# Table of minimum optical phonon frequency and formation energy: crystals that contain tellurium

Listed here are the minimum optical phonon frequency and formation energy of 18 crystals that contain tellurium, as obtained from MACE-MPA-0 calculations run in MACE. Unlike the other columns, the mean atomic mass is taken from the formula, not from the calculations.

| crystal | structure | min. optical phonon at Γ (cm⁻¹) | formation energy (eV/atom) | mean atomic mass (u) |
|---|---|---|---|---|
| Cu4TeSeS2 | P-6m2 | -30 | -0.049 | 66 |
| Mg3Te2Se | P-6m2 | 16 | -0.875 | 68 |
| SrCaTeS | R3m | 94 | -1.894 | 72 |
| Zn3HgTeS3 | Cm | 30 | -0.505 | 78 |
| Zr2Ge2TeO | P4mm | -212 | -1.031 | 79 |
| Ga4Te2SeS | Pm | 52 | -0.411 | 81 |
| Mg3CdTe3Se | Pmm2 | 37 | -0.856 | 81 |
| Mg3PbTe2Se2 | Cm | 26 | -0.864 | 87 |
| TiSn3Te4S4 | C2/m | 18 | -0.434 | 87 |
| Ca2AlAgTe4 | I-42m | 17 | -0.858 | 91 |
| GaAgTeSe | P4mm | -55 | 0.060 | 96 |
| CaTe4S | Cmcm | -36 | -0.386 | 97 |
| Ba6GeTeN2 | P-6m2 | -44 | -0.706 | 105 |
| GeSnTe2 | Cm | 67 | -0.206 | 112 |
| Sn5Te4Se | I4/mmm | -67 | -0.324 | 118 |
| CdHgTeSe | R3m | 29 | -0.383 | 130 |
| Cd2Pb3Te4Se | R-3m | 23 | -0.412 | 144 |
| In2Pt8Te | P4/mmm | 43 | -0.296 | 174 |

The minimum optical phonon frequency does not follow the formation energy in any clear way here. If we separate the 3 crystals that contain germanium from the rest, their mean minimum optical phonon frequency is -63 cm⁻¹, against 13 cm⁻¹ for the rest. Read the phonon frequencies in the table with care. A negative value denotes an imaginary frequency, and this tells us that the structure is not stable in this form.